## Calculated minimum direct gaps for crystals that contain copper

Here we compare minimum direct gaps for 14 crystals that contain copper. The values come from calculations with TASK, run in GPAW. The geometry was not relaxed here. That step used PBEsol beforehand. Mean atomic mass needs no calculation. The formula alone gives it.

| crystal | mean atomic mass (u) | minimum direct gap (eV) |
|---|---|---|
| InCuTe2 (I-42d) | 108.4 | 0.83 |
| VCu3Te4 (P-43m) | 94.0 | 1.18 |
| CuBr (zinc blende) | 71.7 | 1.71 |
| VCu3Se4 (P-43m) | 69.7 | 1.48 |
| CuInS2 (I-42d) | 60.6 | 0.88 |
| GaCuS2 (I-42d) | 49.3 | 1.88 |
| Cu2O (Pn-3m) | 47.7 | 0.99 |
| VCu3S4 (P-43m) | 46.2 | 1.65 |
| YCuO2 (R-3m) | 46.1 | 3.52 |
| AlCuS2 (I-42d) | 38.7 | 2.70 |
| ScGaCu2O4 (P-3m1) | 38.2 | 2.41 |
| CuScO2 (R-3m) | 35.1 | 2.92 |
| CuBS2 (I-42d) | 34.6 | 2.27 |
| NaLi2CuO2 (I4mm) | 22.1 | 3.71 |

NaLi2CuO2 has the largest minimum direct gap in the table, at 3.71 eV. InCuTe2 has the smallest minimum direct gap, at 0.83 eV. In most cases, the minimum direct gap is smaller when the mean atomic mass is higher. This is a tendency, not a law. Take CuBr and Cu2O. CuBr has the higher mean atomic mass, 71.7 u against 47.7 u. But its minimum direct gap is larger, 1.71 eV against 0.99 eV. Look also at YCuO2 and CuBS2. With 46.1 u, YCuO2 has the higher mean atomic mass of the two, while CuBS2 has 34.6 u. In minimum direct gap, though, YCuO2 comes out larger, with 3.52 eV against 2.27 eV for CuBS2. A mean minimum direct gap of 2.71 eV holds for the 5 crystals that contain oxygen. The remaining crystals average 1.62 eV. VCu3S4 and YCuO2 have nearly the same mean atomic mass, 46.2 u and 46.1 u. Their minimum direct gap differs clearly: 1.65 eV against 3.52 eV.